**Ionisation energy and surface energy computed for films that contain phosphorus**

Calculations with PBEsol in VASP gave the ionisation energy and surface energy of the 18 films that contain phosphorus listed here.

| crystal | crystal structure | film | ionisation energy (eV) | surface energy (J/m²) |
|---|---|---|---|---|
| In6SbAs3P2(10-10) | P31m | 12.9 Å | 4.998 | 0.5 |
| Na3P(0001) | P6_3/mmc | 8.8 Å | 2.661 | 0.4 |
| GaIn2As2P(010) | Imm2 | 4.2 Å | 4.980 | 0.5 |
| Al2GaInSb2P2(010) | Cm | 8.3 Å | 4.741 | 0.5 |
| InBAsP(11-20) | P3m1 | 3.7 Å | 5.383 | 0.3 |
| Ga2PN(11-20) | R3m | 3.5 Å | 5.730 | 0.5 |
| Al3SbAsP(010) | Cm | 6.1 Å | 5.311 | 0.8 |
| ZnIn4P4S(11-20) | R3m | 6.2 Å | 5.257 | 0.7 |
| Ga3SbAsP(11-20) | P3m1 | 6.1 Å | 5.003 | 0.6 |
| Al2PN(11-20) | P3m1 | 8.6 Å | 5.033 | 0.4 |
| Ga3AsP2(100) | Imm2 | 3.9 Å | 5.447 | 0.6 |
| Nb2AsP(010) | Pc | 14.3 Å | 4.092 | 2.2 |
| SrZrPI(11-20) | R3m | 8.1 Å | 2.449 | 0.7 |
| AlB2PN2(100) | Imm2 | 6.7 Å | 4.187 | 0.9 |
| AlGa2InP4(010) | Cm | 9.8 Å | 5.450 | 0.7 |
| AlP(110) | zinc blende | 15.5 Å | 5.720 | 1.0 |
| GaBP2(11-20) | P3m1 | 5.2 Å | 5.337 | 0.8 |
| In2CuPS2(100) | I-4m2 | 8.0 Å | 4.840 | 0.6 |

The highest ionisation energy was calculated for Ga2PN(11-20), at 5.730 eV, and the lowest ionisation energy for SrZrPI(11-20), at 2.449 eV. The surface energy of a crystal here gave no useful indication of its ionisation energy.